The table below lists the defect formation energy and maximum gap near the Fermi level of 18 point defects in crystals that contain nitrogen, all calculated with PBEsol in the unnamed plane-wave code.

```
crystal,crystal structure,defect,defect formation energy (eV),max. gap near the Fermi level (eV)
Y3Al2GaIn2N8,Cm,"Y-on-In antisite (site 2 of 2), cell of 32 atoms",-3.9,1.2
Si2GeN4,P2_1/m,"Si-on-Ge antisite, cell of 42 atoms",-2.5,3.6
ScInN2,P4/mmm,"O interstitial, cell of 33 atoms",0.5,0.6
NaLiAsPN4,I-4,"O interstitial, cell of 33 atoms",0.7,2.6
AlIn5N6,P3m1,"Al interstitial, cell of 37 atoms",2.3,0.3
YSc2Ga2N5,R-3m,"N vacancy (next to 3 Ga and 3 Sc), cell of 29 atoms",2.6,0.7
ScAl2GaN4,Pm,"N interstitial, cell of 33 atoms",2.9,1.7
Sc6InN7,C2/m,"N vacancy (site 4 of 4), cell of 41 atoms",3.7,0.8
GaAlN2,P3m1,"N vacancy (site 6 of 6), cell of 47 atoms",3.9,1.9
Li2PNO2,Cmc2_1,"N interstitial, cell of 49 atoms",4.1,3.6
ScGaN2,R-3m,"N-on-Ga antisite, cell of 28 atoms",5.2,1.1
Si3N4,P6_3/m,"N vacancy (site 1 of 2), cell of 27 atoms",5.5,1.2
ScAlN2,P4/mmm,"Al vacancy, cell of 63 atoms",5.6,0.6
Sc3Ga2InN6,Cm,"Ga vacancy (site 2 of 2), cell of 23 atoms",5.9,1.5
AlN,wurtzite,"N vacancy, cell of 47 atoms",6.1,2.9
Si2Ge3SnN8,R3m,"Ge vacancy, cell of 27 atoms",7.4,1.0
Al2GaInN4,Cm,"Ga vacancy (site 2 of 2), cell of 31 atoms",7.5,0.8
Y2ScGaN4,R3m,"Y vacancy (site 2 of 2), cell of 31 atoms",8.4,0.8
```

Splitting the table, we find a mean maximum gap near the Fermi level of 0.9 eV for the 6 crystals that contain indium and of 1.8 eV for all others. The defect formation energy and the maximum gap near the Fermi level vary largely independently of each other across the table.